Mean nearest-neighbour distance and density computed for crystals of space group P4/nmm

The following table reports the mean nearest-neighbour distance and density of 9 crystals of space group P4/nmm. All values were computed at the r2SCAN+D3(BJ)-ATM level with the unnamed plane-wave code.

```
crystal     mean nearest-neighbour distance (Å)  density (g/cm³)
MgSnO2                                    2.045            5.006
SnO                                       2.218            6.441
BaSrZrHfO6                                2.245            6.837
ZrSO                                      2.374            5.642
CaBiS2F                                   2.502            5.188
TiCu                                      2.570            6.641
NbSiAs                                    2.603            6.771
Cu2Ag3                                    2.660           10.131
NbW                                       2.768           13.774
```

The data suggest that the mean nearest-neighbour distance is generally larger in crystals whose density is higher. Not all crystals follow this pattern. The density is higher for SnO (6.441 g/cm³) than for CaBiS2F (5.188 g/cm³), whereas the mean nearest-neighbour distance of SnO (2.218 Å) is smaller than that of CaBiS2F (2.502 Å).

The trend is also broken by BaSrZrHfO6 relative to TiCu: despite a higher density (6.837 g/cm³ versus 6.641 g/cm³), BaSrZrHfO6 shows a mean nearest-neighbour distance of 2.245 Å, which is smaller than the 2.570 Å of TiCu. Among the crystals considered, NbW has the largest mean nearest-neighbour distance (2.768 Å) and MgSnO2 the smallest (2.045 Å).